**Density, maximum zone-centre phonon frequency without LO shift and mean nearest-neighbour distance of crystals that contain germanium from calculation**

For 12 crystals that contain germanium I calculated the density, maximum zone-centre phonon frequency without LO shift and mean nearest-neighbour distance with Tersoff, running the calculations in LAMMPS 22 Jul 2025. The results are in the table that follows. Unlike the other columns, the mean atomic mass follows from the formula alone.

| crystal | structure | density (g/cm³) | mean atomic mass (u) | max. phonon at Γ, no LO shift (cm⁻¹) | mean nearest-neighbour distance (Å) |
|---|---|---|---|---|---|
| Si13Ge | Cm | 2.6 | 31 | 533 | 2.35 |
| SiGe | Pmma | 3.9 | 50 | 511 | 2.38 |
| SiGe5 | P-3m1 | 4.9 | 65 | 427 | 2.42 |
| Si7Ge5 | Cm | 3.7 | 47 | 512 | 2.37 |
| Si7Ge | P-43m | 2.7 | 34 | 527 | 2.36 |
| Si11Ge | C2 | 2.6 | 32 | 533 | 2.36 |
| SiGe3 | P-3m1 | 4.7 | 61 | 429 | 2.41 |
| Si2Ge | P-3m1 | 3.4 | 43 | 519 | 2.37 |
| Si3Ge | Fmm2 | 3.0 | 39 | 550 | 2.36 |
| SiGe3 | P6_3mc | 4.7 | 61 | 427 | 2.41 |
| SiGe | Pmna | 3.9 | 50 | 518 | 2.38 |
| Si9Ge | Cm | 2.7 | 33 | 532 | 2.36 |

On the whole, the mean nearest-neighbour distance is smaller where the maximum zone-centre phonon frequency without LO shift is higher, though not in every case. Compare Si3Ge with Si13Ge. Although Si3Ge has the higher maximum zone-centre phonon frequency without LO shift, 550 cm⁻¹ against 533 cm⁻¹, its mean nearest-neighbour distance of 2.36 Å is larger than that of Si13Ge, 2.35 Å.